**Lattice parameter c, mean nearest-neighbour distance, formation energy and density calculated for crystals of the NiAs type**

Listed below are 8 crystals of the NiAs type together with their lattice parameter c, mean nearest-neighbour distance, formation energy and density. These quantities were computed at the PET-MAD-S 1.6 level, and UPET was used for all calculations.

```
crystal   c (Å)  mean nearest-neighbour distance (Å)  formation energy (eV/atom)  density (g/cm³)
PtAs     5.4403                                2.622                     −0.2932            12.63
PtSi     5.3235                                2.520                     −0.6397            11.70
PbC      6.2887                                2.572                      1.9013            10.75
PdGe     5.4778                                2.578                     −0.3366             8.76
GaSe     6.6864                                2.748                     −0.3022             5.97
BAs      5.4219                                2.298                      1.1018             5.87
InP      6.5532                                2.765                     −0.0100             5.73
ZrSi     7.0555                                2.749                     −0.5537             4.86
```

The largest mean nearest-neighbour distance in the table is found for InP (2.765 Å), and the smallest for BAs (2.298 Å). A larger lattice parameter c is generally accompanied by a larger mean nearest-neighbour distance, although the trend is not strict. This tendency does not hold for PbC and PtAs. Although PbC has the larger lattice parameter c of the two (6.2887 Å against 5.4403 Å), its mean nearest-neighbour distance, 2.572 Å, is smaller than that of PtAs, 2.622 Å.